This table holds calculated formation energy and maximum atomic spin moment for 11 crystals of space group P6_3/mmc. The method was PBE, run in VASP.

```
crystal    formation energy (eV/atom)  max. spin moment of an atom (μB)
CrSb                            0.411                              3.16
Mn9CoRe4                        0.336                              3.01
Mn9Ru3ReB                       0.267                              3.15
Co2Pd                           0.203                              1.93
Ba3In2Fe3                       0.120                              2.36
Hf3V6W4As                       0.042                              0.00
Ni3Mo2Sn                        0.037                              0.15
CaGa9Ni                        -0.236                              0.00
Ti2CrCo3                       -0.288                              0.00
Hf9NiRu4                       -0.413                              0.00
Ta2Co3P                        -0.509                              0.00
```

Crystals with a higher formation energy mostly have a larger maximum atomic spin moment as well. Mn9CoRe4 is an exception. Its formation energy is higher than that of Mn9Ru3ReB, 0.336 eV/atom against 0.267 eV/atom. Yet its maximum atomic spin moment is smaller, 3.01 μB against 3.15 μB. The crystals that contain nickel number 3. They have a mean formation energy of -0.204 eV/atom. For the rest it is 0.073 eV/atom.